**Computed distance to the site's neighbours, substitution energy and change in volume per atom across germanium-doped crystals**

We report the distance to the site's neighbours, substitution energy and change in volume per atom of 12 germanium-doped crystals. The values were obtained from PET-OMat-S calculations in UPET.

| crystal | crystal structure | defect | mean distance to neighbours (Å) | substitution energy (eV) | change in volume (%) |
|---|---|---|---|---|---|
| InBP2 | P-4m2 | Ge-doped, cell of 32 atoms | 2.3764 | 0.2 | -1.368 |
| ThAl2 | cubic Laves | Ge-doped, cell of 24 atoms | 2.9098 | 0.0 | -0.305 |
| Zr5Si3 | P6_3/mcm | Ge-doped, cell of 48 atoms | 2.9576 | 0.0 | 0.168 |
| AuSb2 | Pa-3 | Ge-doped, cell of 24 atoms | 2.6988 | 0.1 | -1.336 |
| Al4GaAs5 | R3m | Ge-doped, cell of 30 atoms | 2.4520 | 1.7 | 0.415 |
| NaAlSi | P4/nmm | Ge-doped, cell of 24 atoms | 2.6260 | -0.3 | 0.384 |
| B2PN | R3m | Ge-doped, cell of 52 atoms | 1.8599 | 4.8 | 2.902 |
| HfTi3Si8 | C222 | Ge-doped, cell of 24 atoms | 2.7292 | 0.3 | 0.847 |
| GaInN2 | P-4m2 | Ge-doped, −2% biaxial strain in the (001) plane, cell of 32 atoms | 1.9136 | 0.6 | 0.137 |
| Al3CuRu | I4mm | Ge-doped, cell of 25 atoms | 2.7018 | 1.2 | 0.604 |
| Sr3SiO | Pnma | Ge-doped, cell of 40 atoms | 3.3834 | -0.5 | 0.163 |
| AlIn2N3 | P3m1 | Ge-doped, cell of 36 atoms | 2.0174 | 2.9 | 1.144 |

Ge-doped B2PN shows the highest substitution energy, 4.8 eV. At the other end, Ge-doped Sr3SiO has the lowest substitution energy, -0.5 eV. On the whole, the substitution energy and the distance to the site's neighbours move in opposite directions, with a higher substitution energy mostly matching a smaller distance to the site's neighbours.

A departure from this pattern appears for Ge-doped HfTi3Si8 and Ge-doped NaAlSi. The substitution energy is higher for Ge-doped HfTi3Si8 (0.3 eV) than for Ge-doped NaAlSi (-0.3 eV), yet the distance to the site's neighbours is larger for Ge-doped HfTi3Si8 (2.7292 Å) than for Ge-doped NaAlSi (2.6260 Å). The mean substitution energy is 2.8 eV among the 3 crystals that contain nitrogen and 0.3 eV among the others. Each defect is neutral. The reported energies correspond to exchange of atoms with the pure elements.